Below you will find 13 crystals of space group C2/m, together with their density and mean nearest-neighbour distance. These numbers were calculated using UPET and PET-MAD-S 1.6+D3(BJ). Unlike the other columns, the mean atomic mass is simply worked out from the formula of each crystal.

```
crystal,density (g/cm³),mean nearest-neighbour distance (Å),mean atomic mass (u)
BiSbTe3,6.96,3.01,142.7
CdHgI4,6.30,3.00,136.8
InSe,5.99,2.67,96.9
AuBiCl4,5.48,2.71,91.3
AgBiCl4,4.66,2.72,76.4
CuBiCl4,4.61,2.62,69.1
Rb2WO4,4.99,2.08,59.8
Sr2NbInN4,6.53,2.28,54.9
Y2InCu3O6,5.49,1.92,48.3
Sr2ZnTeO6,6.17,2.06,46.4
BaSrCa4F12,3.83,2.38,34.1
YSc5N6,4.71,2.23,33.1
CaC2,2.19,1.69,21.4
```

The largest mean nearest-neighbour distance in this table is that of BiSbTe3, 3.01 Å, while the smallest is that of CaC2, 1.69 Å. The mean atomic mass and the mean nearest-neighbour distance tend to rise together in this table, although not without exception. Compare Rb2WO4 with BaSrCa4F12. Although Rb2WO4 has the higher mean atomic mass of the two (59.8 u and 34.1 u), its mean nearest-neighbour distance of 2.08 Å is smaller than the 2.38 Å of BaSrCa4F12. Comparing Y2InCu3O6 with YSc5N6 gives another counter-example. Of the two, Y2InCu3O6 has the higher mean atomic mass, 48.3 u rather than 33.1 u, and yet the mean nearest-neighbour distance of Y2InCu3O6, 1.92 Å, is smaller than the 2.23 Å found for YSc5N6. Look at CuBiCl4 2.62 Å, AgBiCl4 2.72 Å, AuBiCl4 2.71 Å. One element moves down its group each time, yet the mean nearest-neighbour distance does not change in a single direction.